# Calculated net spin moment per atom, lattice parameter b and lattice parameter a for crystals of space group P2/m that contain tellurium

The table lists the net spin moment per atom, lattice parameter b and lattice parameter a of 14 crystals of space group P2/m that contain tellurium, all calculated with PBE+D3(BJ) in VASP.

```
crystal     net moment per atom (μB)  b (Å)   a (Å)
VAsTe2Se2                       0.00  3.544  5.8633
VBiTe2Se2                       0.00  3.733  5.8246
VSbTe2Se2                       0.00  3.660  5.9428
TiPtTe4                         0.04  3.918  5.8214
ZrHfTaVTe8                      0.14  3.763  6.5207
VInTe4                          0.15  3.656  6.0277
NbVSn2Te8                       0.15  3.919  6.7177
VPt3Te8                         0.17  3.981  5.2860
ZrHfV2Te8                       0.20  3.741  6.5237
HfVTe4                          0.23  3.740  6.4239
TaVTe4                          0.23  3.630  6.3203
VPtTe2Se2                       0.24  3.649  5.6306
LaVTe4                          0.24  4.147  5.7075
VPtTe4                          0.27  3.838  5.6378
```

Averaged over the 4 crystals that contain selenium, the net spin moment per atom comes to 0.06 μB. For the remaining crystals the mean is 0.18 μB. Sorting the crystals by lattice parameter a leaves their net spin moment per atom without any recognisable pattern. Calculations of this kind do not tell us whether all of these crystals can actually be made, and some of them exist only on paper.